In the table below are the elastic constant C33, elastic constant C11, maximum zone-centre phonon frequency without LO shift and elastic constant C44 of 16 crystals that contain magnesium. These values were not taken from elsewhere but calculated by us with SevenNet-l3i5+D3(BJ) in SevenNet 0.13.0.

```json
[
  {"crystal": "Cs3MgCl5", "structure": "I4/mcm", "C33 (GPa)": 20.6, "C11 (GPa)": 20.8, "max. phonon at Γ, no LO shift (cm⁻¹)": 371, "C44 (GPa)": 9.81},
  {"crystal": "Mg4Cd3Se3S4", "structure": "R3m", "C33 (GPa)": 82.6, "C11 (GPa)": 76.9, "max. phonon at Γ, no LO shift (cm⁻¹)": 368, "C44 (GPa)": 11.68},
  {"crystal": "MgZnSe2", "structure": "R3m", "C33 (GPa)": 85.8, "C11 (GPa)": 77.6, "max. phonon at Γ, no LO shift (cm⁻¹)": 291, "C44 (GPa)": 11.72},
  {"crystal": "MgZnSe2", "structure": "P3m1", "C33 (GPa)": 95.0, "C11 (GPa)": 73.4, "max. phonon at Γ, no LO shift (cm⁻¹)": 290, "C44 (GPa)": 11.89},
  {"crystal": "MgHgS2", "structure": "P3m1", "C33 (GPa)": 83.9, "C11 (GPa)": 75.3, "max. phonon at Γ, no LO shift (cm⁻¹)": 323, "C44 (GPa)": 13.46},
  {"crystal": "MgS", "structure": "P6_3mc", "C33 (GPa)": 90.3, "C11 (GPa)": 88.0, "max. phonon at Γ, no LO shift (cm⁻¹)": 417, "C44 (GPa)": 16.35},
  {"crystal": "Mg2CdHg2S5", "structure": "I-4m2", "C33 (GPa)": 63.4, "C11 (GPa)": 79.5, "max. phonon at Γ, no LO shift (cm⁻¹)": 348, "C44 (GPa)": 19.69},
  {"crystal": "MgZn3CdO5", "structure": "R3m", "C33 (GPa)": 224.8, "C11 (GPa)": 179.3, "max. phonon at Γ, no LO shift (cm⁻¹)": 598, "C44 (GPa)": 23.25},
  {"crystal": "Mg7Se2S5", "structure": "I-4m2", "C33 (GPa)": 70.3, "C11 (GPa)": 84.8, "max. phonon at Γ, no LO shift (cm⁻¹)": 398, "C44 (GPa)": 23.25},
  {"crystal": "MgZn5O6", "structure": "R3", "C33 (GPa)": 186.2, "C11 (GPa)": 189.0, "max. phonon at Γ, no LO shift (cm⁻¹)": 533, "C44 (GPa)": 36.21},
  {"crystal": "MgTi2NiO6", "structure": "R3", "C33 (GPa)": 239.2, "C11 (GPa)": 300.6, "max. phonon at Γ, no LO shift (cm⁻¹)": 678, "C44 (GPa)": 69.79},
  {"crystal": "Mg2HfTiO6", "structure": "R3", "C33 (GPa)": 228.0, "C11 (GPa)": 296.3, "max. phonon at Γ, no LO shift (cm⁻¹)": 680, "C44 (GPa)": 72.38},
  {"crystal": "Mg3Zn2O5", "structure": "R-3m", "C33 (GPa)": 293.5, "C11 (GPa)": 286.1, "max. phonon at Γ, no LO shift (cm⁻¹)": 625, "C44 (GPa)": 75.87},
  {"crystal": "Mg2TiSiO6", "structure": "R3", "C33 (GPa)": 283.9, "C11 (GPa)": 363.1, "max. phonon at Γ, no LO shift (cm⁻¹)": 725, "C44 (GPa)": 81.64},
  {"crystal": "Mg4ZnO5", "structure": "R-3m", "C33 (GPa)": 295.9, "C11 (GPa)": 292.6, "max. phonon at Γ, no LO shift (cm⁻¹)": 634, "C44 (GPa)": 84.36},
  {"crystal": "Mg2GeSnO6", "structure": "R3", "C33 (GPa)": 289.2, "C11 (GPa)": 315.9, "max. phonon at Γ, no LO shift (cm⁻¹)": 698, "C44 (GPa)": 94.84}
]
```

The table suggests that a higher maximum zone-centre phonon frequency without LO shift goes, more often than not, with a higher elastic constant C11. The comparison between Cs3MgCl5 and MgZnSe2 (R3m) runs the other way. Although the maximum zone-centre phonon frequency without LO shift of Cs3MgCl5 is higher, at 371 cm⁻¹ against 291 cm⁻¹, its elastic constant C11 is lower, at 20.8 GPa against 77.6 GPa. Of all the entries, Mg2TiSiO6 shows the highest maximum zone-centre phonon frequency without LO shift, namely 725 cm⁻¹, and MgZnSe2 (P3m1) the lowest, namely 290 cm⁻¹.

The calculations do not establish that all of these crystals can be made, and some of them are purely hypothetical.